In this section I turn to 11 crystals that contain chromium. Their net spin moment per atom and band gap, as listed below, come from calculations with HSE06 that I carried out in VASP. Before these calculations, I relaxed the structures with a different method, r2SCAN. I have included the mean atomic mass for reference. It is taken from the formula, not computed.

| crystal | structure | net moment per atom (μB) | band gap (eV) | mean atomic mass (u) |
|---|---|---|---|---|
| MgCr2O4 | I4_1/amd | 0.00 | 4.459 | 27.47 |
| Hf3CrN4 | P4/mmm | 0.40 | 0.000 | 80.44 |
| Ti2Cr2CuAgS8 | Imm2 | 0.43 | 0.422 | 44.83 |
| Sr2CrSnO6 | Fm-3m | 0.20 | 0.000 | 44.19 |
| CrF3 | R-3c | 0.75 | 4.562 | 27.25 |
| Hf4CrN5 | I4/m | 0.33 | 0.000 | 83.60 |
| Ca2Cr2O5 | Pbam | 0.67 | 1.766 | 29.35 |
| HfCrN2 | P-3m1 | 0.58 | 0.000 | 64.62 |
| MgCr4CoO8 | F-43m | 1.07 | 4.167 | 29.94 |
| TaCrWN3 | P3m1 | 0.35 | 0.000 | 76.47 |
| VCrO4 | Cmcm | 0.50 | 3.164 | 27.82 |

I have separated the 4 crystals that contain nitrogen from the rest. Their mean band gap is 0.000 eV, against 2.649 eV for the others. I find that mean atomic mass and band gap tend to move in opposite directions: where the mean atomic mass is higher, the band gap is usually smaller. I note an exception in Ti2Cr2CuAgS8 and Sr2CrSnO6. Although Ti2Cr2CuAgS8 has a higher mean atomic mass (44.83 u) than Sr2CrSnO6 (44.19 u), its band gap of 0.422 eV is larger than the 0.000 eV found for Sr2CrSnO6.